The table lists the distance to the site's neighbours, maximum gap near the Fermi level, change in volume per atom and substitution energy of 8 vanadium-doped crystals, calculated with r2SCAN+rVV10 in the unnamed plane-wave code.

| crystal | crystal structure | defect | mean distance to neighbours (Å) | max. gap near the Fermi level (eV) | change in volume (%) | substitution energy (eV) |
|---|---|---|---|---|---|---|
| Sb2S3 | Pnma | V-doped, cell of 40 atoms | 2.4725 | 0.6 | −2.55 | −1.2 |
| Cu2SiS3 | Cc | V-doped, cell of 36 atoms | 2.2576 | 0.8 | 0.70 | −0.8 |
| WMo2Te4Se2 | P-6m2 | V-doped, cell of 36 atoms | 2.5246 | 0.4 | −0.29 | −0.7 |
| W2SeS3 | P3m1 | V-doped, +1% biaxial strain in the (0001) plane, cell of 24 atoms | 2.3668 | 0.8 | −1.48 | −0.3 |
| GaP | zinc blende | V-doped, cell of 54 atoms | 2.3629 | 1.1 | 0.17 | 0.7 |
| ZrSiO4 | I4_1/amd | V-doped, cell of 48 atoms | 1.7542 | 2.9 | 1.27 | 2.3 |
| Ta2O5 | Cmmm | V-doped, cell of 28 atoms | 1.9159 | 2.0 | −1.62 | 2.5 |
| SrTiO3 | I4/mcm | V-doped, cell of 40 atoms | 2.6984 | 1.5 | −1.70 | 5.3 |

The largest maximum gap near the Fermi level is found for V-doped ZrSiO4, the smallest maximum gap near the Fermi level for V-doped WMo2Te4Se2. In most cases the substitution energy is higher where the maximum gap near the Fermi level is larger.

V-doped ZrSiO4 deviates from this trend: its maximum gap near the Fermi level (2.9 eV) exceeds that of V-doped SrTiO3 (1.5 eV), yet its substitution energy (2.3 eV) is lower than that of V-doped SrTiO3 (5.3 eV). Crystals that contain oxygen (3 in total) show a mean maximum gap near the Fermi level of 2.1 eV, compared with 0.7 eV for the others.